For 13 crystals that contain cobalt, the table lists formation energy, net spin moment per atom and mean nearest-neighbour distance as calculated at the PBE level in the unnamed plane-wave code.

```
crystal              formation energy (eV/atom)  net moment per atom (μB)  mean nearest-neighbour distance (Å)
Co5Ir3Si8 (Cm)                           -0.577                     0.033                                2.323
TiCo2SnO6 (R3)                           -1.586                     0.600                                1.982
FeCoNi2 (F-43m)                           0.029                     1.405                                2.443
CoNiCuRh (Cm)                             0.093                     0.819                                2.504
NbCo8Mo3 (P-4m2)                         -0.017                     0.460                                2.463
Sc2Co2N3Cl3 (P-6m2)                      -0.568                     0.393                                2.162
Co2Ag3 (R-3m)                             0.377                     0.682                                2.757
Co2NiCu3Ir2 (P1)                          0.120                     0.552                                2.507
MgCoO2 (Cm)                              -1.606                     0.750                                1.976
Mn3Co3Sb2As (P-62m)                      -0.014                     1.062                                2.455
Al7Co4Rh3 (P3m1)                         -0.199                     0.306                                2.480
Co3NiO6 (R3)                             -0.970                     0.100                                1.900
Mn3Co3SbAsP (P-6)                        -0.258                     1.064                                2.341
```

Where the mean nearest-neighbour distance is larger, the formation energy tends to be higher too. Al7Co4Rh3 and FeCoNi2 go against this: Al7Co4Rh3 has the larger mean nearest-neighbour distance of the two (2.480 Å against 2.443 Å), yet its formation energy is lower (-0.199 eV/atom against 0.029 eV/atom). I find the largest value of mean nearest-neighbour distance for Co2Ag3, 2.757 Å, and the smallest for Co3NiO6, 1.900 Å. Some of these crystals exist only on paper, and calculations of this kind do not show which of them can be made.